### How nickel-doped crystals that contain oxygen compare in change in volume per atom, substitution energy, gap between filled and empty levels and distance to the site's neighbours

Using the unnamed code and PBEsol, we calculated the change in volume per atom, substitution energy, gap between filled and empty levels and distance to the site's neighbours for 9 nickel-doped crystals that contain oxygen, and the table shows the results.

```
crystal,crystal structure,defect,change in volume (%),substitution energy (eV),gap between filled and empty levels (eV),mean distance to neighbours (Å)
ZnAl2O4,spinel,"Ni-doped, cell of 56 atoms",0.140,6.05,0.00,1.959
Ga4CdO7,C2/c,"Ni-doped, cell of 24 atoms",-0.227,4.03,0.66,1.848
Li2O,Pnma,"Ni-doped, cell of 48 atoms",0.857,3.81,0.71,2.147
GaInO3,P6_3/mmc,"Ni-doped, cell of 40 atoms",-0.462,3.78,0.00,1.909
K2Ag2SiGeO6,C2,"Ni-doped, cell of 36 atoms",-2.335,0.71,0.38,1.948
Fe2TeSO8F2,C2,"Ni-doped, cell of 28 atoms",-1.399,1.92,0.58,1.925
MgZnCdO3,Cm,"Ni-doped, cell of 36 atoms",-0.227,2.41,0.00,1.944
ZnO,zinc blende,"Ni-doped, cell of 54 atoms",-0.120,2.48,0.00,1.940
GeO2,P3_121,"Ni-doped, cell of 27 atoms",0.249,5.26,0.22,1.791
```

On average, the gap between filled and empty levels is 0.00 eV for the 3 crystals that contain zinc and 0.42 eV for the others. In this set, the gap between filled and empty levels does not follow the change in volume per atom in any obvious way. The defect energies are for neutral defects, with atoms exchanged with the pure elements.